For 9 films with (110) faces that contain antimony, the table gives electron affinity, ionisation energy and surface energy as calculated with r2SCAN in VASP.

```
crystal	crystal structure	film	electron affinity (eV)	ionisation energy (eV)	surface energy (J/m²)
BSb(110)	zinc blende	3.7 Å	4.1	5.03	1.000
InSb(110)	zinc blende	7.0 Å	4.4	4.80	0.472
GaSb(110)	zinc blende	6.6 Å	4.6	4.80	0.592
BeSnSb2(110)	I-42d	10.7 Å	4.6	4.73	0.698
ZnSnSb2(110)	I-42d	8.9 Å	4.5	4.71	0.541
TiCoSb(110)	half-Heusler	8.3 Å	4.1	4.42	1.904
Ti2GaPt2Sb(110)	I-42d	10.7 Å	4.2	4.24	1.811
NaSbO2(110)	C2/c	9.2 Å	2.0	4.20	0.356
Hf2InPt2Sb(110)	I-42d	4.5 Å	4.0	4.14	1.694
```

Sorting by surface energy leaves the ionisation energy without any clear pattern. The highest surface energy in the table belongs to TiCoSb(110), 1.904 J/m², the lowest to NaSbO2(110), 0.356 J/m².